For 8 crystals of space group P2/m I give here the densities of states near the Fermi level. The values come from my own calculations with LDA, run in VASP. The structures used here had been relaxed beforehand with PBEsol, not with the method of the calculations themselves. Unlike the other columns, the mean atomic mass comes from the formula and not from any calculation. I cannot tell from these calculations whether every one of these crystals can be made. Some are known only on paper.

| crystal | DOS within 0.2 eV of the Fermi level (states/eV per atom) | mean atomic mass (u) |
|---|---|---|
| CaTi2S4 | 0.63 | 37.7 |
| Nb2Se5 | 0.65 | 83.0 |
| ZrTa2NbN4 | 0.39 | 75.3 |
| In4CuAu3 | 0.43 | 139.2 |
| TaW7 | 0.42 | 183.5 |
| TiTa2NbN4 | 0.43 | 69.8 |
| HfTa2NbN4 | 0.38 | 86.2 |
| CrFeB8 | 0.21 | 19.4 |

No crystal here exceeds the density of states near the Fermi level of Nb2Se5, which is 0.65 states/eV per atom, and none falls below that of CrFeB8, which is 0.21 states/eV per atom. Between mean atomic mass and density of states near the Fermi level there is no evident link in these data. In the series TiTa2NbN4 0.43 states/eV per atom, ZrTa2NbN4 0.39 states/eV per atom, HfTa2NbN4 0.38 states/eV per atom a single element is replaced by the next one down its group each time, and each replacement lowers the density of states near the Fermi level.